The table below gives the minimum optical phonon frequency and formation energy of 12 crystals of three elements, as calculated with PET-MAD-S 1.6 in UPET 0.3.1. It should be understood that the mean atomic mass follows from the formula and is not a calculated result.

| crystal | structure | min. optical phonon at Γ (cm⁻¹) | formation energy (eV/atom) | mean atomic mass (u) |
|---|---|---|---|---|
| Sc3InN | Pm-3m | 150.10 | −1.2893 | 52.7 |
| Ti3Zn2W | P4/mmm | 105.05 | −0.1702 | 76.4 |
| ScGa5N6 | P3m1 | 60.26 | −0.8483 | 39.8 |
| CdPbS2 | R-3m | 60.00 | −0.7178 | 95.9 |
| GaIn2Bi3 | Imm2 | 35.04 | −0.0661 | 154.4 |
| CdCuS2 | P3m1 | 28.32 | −0.4750 | 60.0 |
| Hg4Se3S | Cm | 19.39 | −0.2442 | 133.9 |
| TaPbS2 | P6_3/mmc | 11.41 | −1.0368 | 113.1 |
| Hg2SnS3 | Immm | −33.45 | −0.2265 | 102.7 |
| YRuB | P-62m | −65.21 | −0.3339 | 66.9 |
| Si5GeP8 | Pm | −110.30 | 0.0018 | 32.9 |
| KInF4 | I-4m2 | −143.69 | −2.7790 | 38.3 |

The highest minimum optical phonon frequency in the table belongs to Sc3InN (150.10 cm⁻¹). The lowest is that of KInF4 (−143.69 cm⁻¹). For the crystals listed, knowledge of the mean atomic mass gives little indication of the minimum optical phonon frequency.

In the table of phonon frequencies, a negative entry denotes an imaginary frequency. Such a value indicates that the structure is not stable in the form given.